Calculated values of change in volume per atom, distance to the site's neighbours and substitution energy for point defects in crystals that contain nickel

The following table reports calculated change in volume per atom, distance to the site's neighbours and substitution energy for 17 point defects in crystals that contain nickel, obtained with PBEsol in the unnamed code.

<table>
<tr><th>crystal</th><th>crystal structure</th><th>defect</th><th>change in volume (%)</th><th>mean distance to neighbours (Å)</th><th>substitution energy (eV)</th></tr>
<tr><td>NiSi</td><td>Pnma</td><td>Sb-doped, cell of 32 atoms</td><td>2.74</td><td>2.5480</td><td>1.63</td></tr>
<tr><td>CoNiPt2Si4</td><td>Pm</td><td>Cu-doped, cell of 32 atoms</td><td>0.62</td><td>2.5442</td><td>1.33</td></tr>
<tr><td>FeNiSb</td><td>R3m</td><td>Au-doped, cell of 24 atoms</td><td>3.09</td><td>2.6629</td><td>1.13</td></tr>
<tr><td>ZrNi2Si2</td><td>I4/mmm</td><td>Ti-doped, cell of 25 atoms</td><td>-1.06</td><td>2.9455</td><td>1.07</td></tr>
<tr><td>Ni9Sn2Sb</td><td>P4/mmm</td><td>Au-doped, cell of 48 atoms</td><td>1.41</td><td>2.6794</td><td>0.86</td></tr>
<tr><td>NiTe</td><td>NiAs type</td><td>Ga-doped, +0.5% biaxial strain in the (0001) plane, cell of 32 atoms</td><td>0.96</td><td>2.7123</td><td>0.79</td></tr>
<tr><td>Ni5Pd</td><td>C2/m</td><td>Ag-doped, cell of 36 atoms</td><td>1.55</td><td>2.5993</td><td>0.74</td></tr>
<tr><td>ScNi2</td><td>cubic Laves</td><td>Ti-doped, cell of 24 atoms</td><td>-1.05</td><td>2.8177</td><td>0.57</td></tr>
<tr><td>Al5NiCu</td><td>R3m</td><td>Zn-doped, cell of 28 atoms</td><td>-0.41</td><td>2.8032</td><td>0.12</td></tr>
<tr><td>CoNi4Ru3</td><td>P2/m</td><td>Pt-doped, cell of 32 atoms</td><td>1.51</td><td>2.6048</td><td>0.09</td></tr>
<tr><td>Ni4Pt4Si5Ge3</td><td>Pm</td><td>Fe-doped, cell of 32 atoms</td><td>-0.31</td><td>2.5436</td><td>-0.08</td></tr>
<tr><td>Ni2Si3</td><td>P6_3/mmc</td><td>Co-doped, cell of 30 atoms</td><td>-0.21</td><td>2.3178</td><td>-0.10</td></tr>
<tr><td>Al2Ni3</td><td>P4/mmm</td><td>Pd-doped, cell of 40 atoms</td><td>1.04</td><td>2.6508</td><td>-0.15</td></tr>
<tr><td>CaAl2Ni3</td><td>P6/mmm</td><td>Zr-doped, cell of 36 atoms</td><td>-1.37</td><td>3.0662</td><td>-0.15</td></tr>
<tr><td>SrNi2Ge</td><td>P6_3/mmc</td><td>Pd-doped, cell of 32 atoms</td><td>0.99</td><td>2.5263</td><td>-0.34</td></tr>
<tr><td>MnNi</td><td>CsCl type</td><td>Pt-doped, cell of 32 atoms</td><td>1.54</td><td>2.5619</td><td>-0.39</td></tr>
<tr><td>Ni4CuAuSn2</td><td>R-3m</td><td>Li-doped, cell of 32 atoms</td><td>0.43</td><td>2.8025</td><td>-0.63</td></tr>
</table>

We find no evident connection between the change in volume per atom and the substitution energy for this set of crystals. Values of the substitution energy span the interval between -0.63 eV, found for Li-doped Ni4CuAuSn2, and 1.63 eV, found for Sb-doped NiSi. The change in volume per atom of Ag-doped Ni5Pd (1.55 %) is close to that of Pt-doped MnNi (1.54 %), while the substitution energy of Ag-doped Ni5Pd (0.74 eV) departs clearly from that of Pt-doped MnNi (-0.39 eV).

Each defect is neutral, and its energy is stated for atoms exchanged with the pure elements.